This table collects PET-MAD-S 1.6 results for the density, mean nearest-neighbour distance and formation energy of 9 crystals that contain arsenic. I performed the calculations with UPET. Note on the mass column: these values follow from the formulas and were not computed.

```
crystal             mean atomic mass (u)  density (g/cm³)  mean nearest-neighbour distance (Å)  formation energy (eV/atom)
GaAlAs2 (F-43m)                       62            4.473                               2.4571                       −0.53
NaAsBrN (R3m)                         48            4.588                               2.4389                       −0.22
Ga2In3As5 (R3m)                       86            5.437                               2.5287                       −0.38
Cu3AsP (P-6m2)                        59            5.775                               2.2565                        0.15
Ga4Sb3As2N3 (Cm)                      70            5.779                               2.1580                        0.08
KHgAs (P6_3/mmc)                     105            5.857                               2.9599                       −0.46
AlIn5As2N4 (Cm)                       67            6.202                               2.1642                       −0.19
GaIn2AsN2 (Imm2)                      67            6.357                               2.1122                       −0.20
AlAuPt10As2 (Pmmm)                   166           17.257                               2.5798                       −0.33
```

The mean nearest-neighbour distance ranges from 2.1122 Å for GaIn2AsN2 to 2.9599 Å for KHgAs. I observe a tendency for the mean nearest-neighbour distance to decrease as the formation energy increases, with some exceptions. An exception: Cu3AsP has a higher formation energy than GaIn2AsN2 (0.15 eV/atom against −0.20 eV/atom), yet its mean nearest-neighbour distance of 2.2565 Å is larger than the 2.1122 Å of GaIn2AsN2.